### Crystals that contain indium: effective electron mass and minimum direct gap

This table records the effective electron mass and minimum direct gap calculated for 9 crystals that contain indium. VASP 6.6.1 was used with r2SCAN throughout.

<table>
<tr><th>crystal</th><th>electron mass (mₑ)</th><th>minimum direct gap (eV)</th></tr>
<tr><td>InBN2 (P-4m2)</td><td>0.18</td><td>1.1</td></tr>
<tr><td>In2O3 (Fdd2)</td><td>0.18</td><td>1.2</td></tr>
<tr><td>AlGaInAs3 (Cm)</td><td>0.07</td><td>1.0</td></tr>
<tr><td>GaIn2SbP2 (P3m1)</td><td>0.05</td><td>0.4</td></tr>
<tr><td>AlGaIn2Sb3As (Cm)</td><td>0.04</td><td>0.4</td></tr>
<tr><td>NbInPt (half-Heusler)</td><td>0.16</td><td>0.7</td></tr>
<tr><td>Ba2VInO6 (Fm-3m)</td><td>2.24</td><td>2.1</td></tr>
<tr><td>In3As2P (Pmm2)</td><td>0.03</td><td>0.4</td></tr>
<tr><td>Al2GaInSbP3 (P1)</td><td>0.17</td><td>1.1</td></tr>
</table>

The effective electron mass tended to follow the minimum direct gap. Crystals whose minimum direct gap was larger generally showed a larger effective electron mass. AlGaInAs3 and NbInPt went against this. With a minimum direct gap of 1.0 eV, AlGaInAs3 exceeded NbInPt, at 0.7 eV, yet the effective electron mass of AlGaInAs3 was 0.07 mₑ and thus smaller than the 0.16 mₑ of NbInPt.